This section treats 11 point defects in crystals that contain nitrogen. The table gives their change in volume per atom and distance to the site's neighbours, each computed with PBEsol in VASP.

| crystal | crystal structure | defect | change in volume (%) | mean distance to neighbours (Å) |
|---|---|---|---|---|
| HfTi2CN2 | Immm | 25% Bi | 11.5 | 2.39 |
| Ti4C3N | Pm-3m | Bi-doped, cell of 32 atoms | 4.3 | 2.29 |
| Y2Sc4InN7 | I4mm | 25% Sn | 2.8 | 2.37 |
| Sc3In2N5 | R-3m | 20% C | 2.2 | 2.34 |
| InN | wurtzite | 25% C | 1.7 | 2.20 |
| Al3InB2N6 | P1 | 16.7% O | 1.5 | 1.62 |
| WN | WC type | 5.56% O, +0.8% biaxial strain in the (0001) plane | 1.0 | 2.31 |
| TaCr3CN3 | P3m1 | B-doped, cell of 32 atoms | 0.6 | 2.17 |
| Hf3CN2 | P2/m | 12.5% O | 0.1 | 2.33 |
| GaIn5As2N4 | P31m | Si-doped, cell of 36 atoms | -0.3 | 2.50 |
| Zr5TiN6 | P-6m2 | 5% Nb | -0.6 | 2.22 |

For the distance to the site's neighbours, Si-doped GaIn5As2N4 marks the upper end of the table at 2.50 Å, and Al3InB2N6 with 16.7% O marks the lower end at 1.62 Å. Across the table, the change in volume per atom and the distance to the site's neighbours vary without a recognizable pattern.